Computed volume per atom, entropy at 298 K and Young's modulus: crystals that contain carbon

For this exercise we took 20 crystals that contain carbon and calculated their volume per atom, entropy at 298 K and Young's modulus with PBEsol, using VASP 6.6.1. The results are in the table.

```
crystal	structure	volume per atom (Å³)	entropy at 298 K (J/(K·mol of atoms))	Young's modulus (GPa)
GeC7	P-43m	7.15	5.62	730.14
TiTa3C4	P4/mmm	10.74	18.51	548.47
ZrTa2C3	Immm	11.47	19.63	528.17
TiNb2C3	Immm	10.66	15.94	522.08
Hf3NbC4	Pm-3m	11.87	19.16	494.77
Ti2NbCN2	I4mm	9.94	16.44	489.36
Hf2NbC2N	I4mm	11.52	20.18	484.34
ZrHf2C2N	I4mm	12.10	19.55	476.64
SiC	zinc blende	10.35	8.58	437.75
ZrC	rock salt	12.74	16.32	414.55
Si3GeC4	P-43m	10.72	9.97	414.44
Ti3InC	Pm-3m	14.81	24.39	247.80
SnC	wurtzite	15.91	20.21	221.22
Sc6In2CN	Fm-3m	17.76	25.73	209.82
Sc3InC	Pm-3m	18.30	26.20	206.16
Y3SnC	Pm-3m	22.57	32.99	161.44
Y3InC	Pm-3m	23.03	33.82	159.37
TiNbC	R3m	13.34	19.77	90.88
CaCN2	R-3m	14.31	17.89	53.28
Rb2PtC2	P-3m1	25.73	37.42	46.71
```

- The volume per atom and the Young's modulus tended to move in opposite directions. Crystals whose volume per atom was larger mostly had a Young's modulus that was lower.
- The trend breaks for TiTa3C4 and Ti2NbCN2. Although the volume per atom of TiTa3C4 is larger (10.74 Å³, compared with 9.94 Å³ for Ti2NbCN2), the Young's modulus of TiTa3C4 is higher (548.47 GPa, compared with 489.36 GPa).
- The Young's modulus was highest for GeC7 at 730.14 GPa and lowest for Rb2PtC2 at 46.71 GPa.